The table lists the longitudinal speed of sound, mean nearest-neighbour distance and Debye temperature of 16 crystals of space group Cmcm. All values were calculated with PET-OMat-S in UPET.

| crystal | longitudinal speed of sound (km/s) | mean nearest-neighbour distance (Å) | elastic Debye temperature (K) |
|---|---|---|---|
| Si3C | 9.3 | 1.939 | 727 |
| ZrV2C | 7.1 | 2.280 | 570 |
| Si | 8.0 | 2.353 | 545 |
| Si3Ge | 7.1 | 2.385 | 512 |
| HfTi2AlN | 6.2 | 2.265 | 493 |
| ScZnNi | 5.2 | 2.590 | 368 |
| TaCoCu | 4.7 | 2.513 | 336 |
| Li2In | 3.8 | 2.820 | 292 |
| ScZnAu | 3.9 | 2.775 | 244 |
| Ni2AuSn | 3.9 | 2.622 | 226 |
| Ge3Pb | 3.5 | 2.559 | 215 |
| K4As3 | 3.4 | 3.026 | 201 |
| K4Sb3 | 2.9 | 3.313 | 165 |
| HgPdSi2 | 3.4 | 2.571 | 136 |
| Na9Pb4 | 2.4 | 3.259 | 134 |
| K4Bi3 | 2.3 | 3.434 | 124 |

Crystals with a higher longitudinal speed of sound mostly have a higher Debye temperature as well. This is a trend, not a strict rule. An exception is Ni2AuSn. Its longitudinal speed of sound is higher than that of Li2In, at 3.9 km/s against 3.8 km/s. Its Debye temperature is lower, though, at 226 K against 292 K. In the table, the Debye temperature ranges from 124 K for K4Bi3 to 727 K for Si3C. So Si3C has the highest Debye temperature and K4Bi3 the lowest Debye temperature.